For 7 crystals of space group Pm that contain sulfur, the band gap, volume per atom and density were calculated with PBEsol. The calculations were performed with VASP, and the results are collected in the table. Unlike the other columns, the mean atomic mass is not obtained from the calculations but from the formula of each crystal.

```
crystal	band gap (eV)	volume per atom (Å³)	density (g/cm³)	mean atomic mass (u)
Cd2Hg2TeSe2S	0.000	29.12	6.726	118
LiLu2AgS4	2.075	20.91	5.887	74
Ba2GeTeSe2S	1.014	30.94	5.098	95
Mg2HgTeSeS	0.499	27.87	4.844	81
Nb2VMoS8	0.000	17.42	4.680	49
K2TaNbS6	0.200	22.74	3.975	54
Rb2Se2SN2O3	1.060	23.78	3.051	44
```

In general, a higher mean atomic mass is accompanied by a larger volume per atom. One deviation from the trend is found when LiLu2AgS4 is compared with Rb2Se2SN2O3: with a higher mean atomic mass (74 u against 44 u), LiLu2AgS4 nevertheless has a volume per atom that is smaller (20.91 Å³ against 23.78 Å³). Of the crystals listed, Ba2GeTeSe2S has the largest volume per atom (30.94 Å³) and Nb2VMoS8 the smallest volume per atom (17.42 Å³). The mean volume per atom amounts to 29.31 Å³ for the 3 crystals that contain tellurium and to 21.21 Å³ for all other crystals in the table. Calculations with PBEsol typically underestimate band gaps compared with measurement. Whether every one of these crystals can be synthesised cannot be determined from such calculations, and some are known only as hypothetical structures.